Listed are 14 crystals of three elements together with their formation energy and density of states near the Fermi level. The values were calculated in CP2K with PBEsol.

```
crystal                formation energy (eV/atom)  DOS within 0.2 eV of the Fermi level (states/eV per atom)
VRuSi (half-Heusler)                       -0.250                                                       1.46
Ti2AlRh (P4/mmm)                           -0.559                                                       1.03
NiIrSi (half-Heusler)                       0.029                                                       0.83
VGe2Sb (R3m)                                0.216                                                       0.74
YCdPd (P-62m)                              -0.707                                                       0.73
Ru2SiGe (Pmn2_1)                           -0.370                                                       0.69
Ga3Ir4Si (Im-3m)                           -0.314                                                       0.69
LiBiS3 (R-3c)                              -0.220                                                       0.66
Al5PtW2 (P4/mmm)                           -0.123                                                       0.52
TaWO4 (Cmmm)                               -2.329                                                       0.43
Ag2PdSn (P2_1/m)                           -0.165                                                       0.34
Ta3NbC4 (Pmmm)                             -0.717                                                       0.30
ZnAuAs (half-Heusler)                       0.119                                                       0.27
Al3NiCu2 (P4/mmm)                          -0.359                                                       0.23
```

With 1.46 states/eV per atom, VRuSi shows the highest density of states near the Fermi level of the set, while Al3NiCu2, with 0.23 states/eV per atom, shows the lowest. The values of the density of states near the Fermi level and of the formation energy appear largely unrelated in the present selection.